# The density, maximum zone-centre phonon frequency without LO shift and mean nearest-neighbour distance of crystals of space group I4/mcm

Below are calculated values for 11 crystals of space group I4/mcm. The table gives the density, maximum zone-centre phonon frequency without LO shift and mean nearest-neighbour distance, computed with MACE-MPA-0 in MACE 0.3.16. The formula alone gives the mean atomic mass. No calculation was needed for it.

```
crystal    density (g/cm³)  max. phonon at Γ, no LO shift (cm⁻¹)  mean nearest-neighbour distance (Å)  mean atomic mass (u)
SrCu2P2O6            3.926                                   984                                 1.74                 33.88
CaTiO3               3.919                                   816                                 2.06                 27.19
YScO3                4.766                                   789                                 2.12                 36.37
LaLuO3               8.235                                   743                                 2.22                 72.38
LuBiO3               9.156                                   845                                 2.27                 86.39
AlGaS2               3.171                                   461                                 2.46                 40.21
Ga2Ge                5.893                                   144                                 2.72                 70.69
In2Ni                8.449                                   190                                 2.74                 96.11
CsInS2               4.036                                   308                                 2.79                 77.96
GaInTe2              5.812                                   209                                 2.87                109.94
Na2Hg                4.436                                   136                                 3.22                 82.19
```

As a tendency, the maximum zone-centre phonon frequency without LO shift is lower in crystals whose mean nearest-neighbour distance is larger. LuBiO3 and YScO3 break the tendency. With 2.27 Å, LuBiO3 has a larger mean nearest-neighbour distance than YScO3, which has 2.12 Å. Yet the maximum zone-centre phonon frequency without LO shift of LuBiO3, 845 cm⁻¹, is higher than that of YScO3, 789 cm⁻¹.

The mean maximum zone-centre phonon frequency without LO shift is 835 cm⁻¹ for the 5 crystals that contain oxygen, and 241 cm⁻¹ for the others. The highest maximum zone-centre phonon frequency without LO shift belongs to SrCu2P2O6, at 984 cm⁻¹. The lowest belongs to Na2Hg, at 136 cm⁻¹.